# The effective hole mass, band gap and volume per atom of crystals that contain tellurium

This table gives the effective hole mass, band gap and volume per atom of 9 crystals that contain tellurium. The figures were calculated, using PBEsol within VASP.

```
crystal      structure  hole mass (mₑ)  band gap (eV)  volume per atom (Å³)
MgZnCd2Te4        Amm2           0.204          0.957                32.397
Zn2CdHgTe4       P-42m           0.093          0.407                31.026
CdPb3Te2Se2         Cm           0.162          0.471                29.213
Pb4TeSO10           Cm           1.563          1.327                16.539
HgPb2Te2S         P3m1           0.175          0.541                38.023
Sr2Hf2TeO5        I422           0.346          1.670                16.419
NaBiTe2           Fdd2           0.662          0.565                31.784
Mg2GaCuTe4       I-42m           0.257          0.901                29.990
GePb3Te4           R3m           0.218          0.762                32.443
```

The band gap ranges from 0.407 eV for Zn2CdHgTe4 up to 1.670 eV for Sr2Hf2TeO5. There is a tendency, rather than a strict rule, for a larger band gap to accompany a larger effective hole mass. One case running against this is MgZnCd2Te4, whose band gap (0.957 eV) exceeds that of NaBiTe2 (0.565 eV) while its effective hole mass (0.204 mₑ) is smaller than that of NaBiTe2 (0.662 mₑ).

Bear in mind that such calculations say nothing about whether each of these crystals can be made. Some are known only on paper.